We calculated the minimum direct gaps of 10 crystals of two elements. The method was LDA, and the program was GPAW. The results are in the table. The geometries came from an earlier relaxation with PBE. Unlike the other columns, the mean atomic mass was not computed. It was derived from the formula.

```
crystal,mean atomic mass (u),minimum direct gap (eV)
PbF2 (fluorite),81.7,4.232
Ta3N5 (Cmcm),76.6,1.362
HfO2 (I4_1/amd),70.2,4.487
BaSi2 (Pnma),64.5,0.825
Ta2O5 (Pmmn),63.1,2.779
SnO2 (Pbcn),50.2,0.862
Mg3As2 (Ia-3),44.6,1.176
CuP2 (P2_1/c),41.8,0.812
FeS2 (Pnnm),40.0,1.049
Na2O (Pn-3m),20.7,0.615
```

Minimum direct gap and mean atomic mass tended to rise together. A larger minimum direct gap usually came with a higher mean atomic mass. An exception appeared with Mg3As2. Its minimum direct gap of 1.176 eV exceeded the 0.825 eV of BaSi2. Its mean atomic mass of 44.6 u was nonetheless lower than that of BaSi2, which was 64.5 u. The minimum direct gap was largest for HfO2 (4.487 eV) and smallest for Na2O (0.615 eV).